### Bromine-doped crystals that contain sulfur: distance to the site's neighbours, change in volume per atom and substitution energy

For 6 bromine-doped crystals that contain sulfur the calculated distance to the site's neighbours, change in volume per atom and substitution energy are given below. The calculations used r2SCAN+D3(BJ) and were run in VASP.

| crystal | crystal structure | defect | mean distance to neighbours (Å) | change in volume (%) | substitution energy (eV) |
|---|---|---|---|---|---|
| TaSn2SeS5 | P3m1 | Br-doped, cell of 36 atoms | 2.8312 | 1.81 | -0.319 |
| Sn2Se3S | P2/m | Br-doped, cell of 24 atoms | 2.9006 | 1.81 | -0.197 |
| HfSeS | P3m1 | Br-doped, cell of 27 atoms | 2.7972 | -0.16 | -0.105 |
| W4TeSe6S | P3m1 | Br-doped, cell of 48 atoms | 2.6429 | -0.45 | 0.186 |
| HfSnSeS3 | P3m1 | Br-doped, cell of 24 atoms | 2.7753 | 0.61 | 0.452 |
| Ga3InS4 | P3m1 | Br-doped, cell of 32 atoms | 2.7925 | 0.60 | 0.987 |

There is a tendency for the distance to the site's neighbours to go down as the substitution energy goes up, with some exceptions. For Br-doped Ga3InS4 and Br-doped W4TeSe6S the order is different: Br-doped Ga3InS4 has the higher substitution energy (0.987 eV versus 0.186 eV), while its distance to the site's neighbours (2.7925 Å) is larger than that of Br-doped W4TeSe6S (2.6429 Å). Br-doped Ga3InS4 has the highest substitution energy here, at 0.987 eV, and Br-doped TaSn2SeS5 the lowest, at -0.319 eV. The defect energies are for neutral defects, with atoms exchanged with the pure elements.